Calculated formation energy, minimum direct gap and volume per atom for crystals of space group Pm

This update covers 16 crystals of space group Pm, with the formation energy, minimum direct gap and volume per atom of each calculated with PBEsol in Quantum ESPRESSO.

| crystal | formation energy (eV/atom) | minimum direct gap (eV) | volume per atom (Å³) |
|---|---|---|---|
| LaScAlBiO6 | -2.73 | 2.05 | 13.11 |
| ZnBe3O4 | -2.40 | 3.67 | 8.02 |
| Si2GeSnO8 | -2.18 | 2.30 | 9.25 |
| YSc4InN6 | -1.65 | 0.47 | 11.91 |
| ScAl2BN4 | -1.28 | 2.51 | 9.94 |
| Zr2SiN4 | -1.24 | 2.05 | 14.49 |
| ZnAl2SiN4 | -1.14 | 2.41 | 10.42 |
| Mg2Cd3Hg3O8 | -1.10 | 0.15 | 15.27 |
| Y2GaAsN4 | -0.76 | 0.85 | 15.14 |
| MgZn2CdSe4 | -0.75 | 1.06 | 24.65 |
| Al2GaAsN4 | -0.58 | 1.21 | 11.52 |
| NaLaZn2Cd2P4 | -0.51 | 0.70 | 20.84 |
| AlGa2InAs2P2 | -0.32 | 0.88 | 22.66 |
| AlGaIn2As4 | -0.27 | 0.19 | 25.33 |
| Ga2InBP4 | -0.17 | 0.37 | 18.87 |
| SiC2N4 | 0.08 | 2.39 | 7.44 |

Of the crystals in the table, ZnBe3O4 has the largest minimum direct gap, at 3.67 eV, and Mg2Cd3Hg3O8 the smallest, at 0.15 eV. Where the minimum direct gap is larger, the volume per atom is usually smaller. MgZn2CdSe4 and YSc4InN6 go against this. The minimum direct gap of MgZn2CdSe4 is larger (1.06 eV versus 0.47 eV), but its volume per atom, 24.65 Å³, is larger than the 11.91 Å³ of YSc4InN6.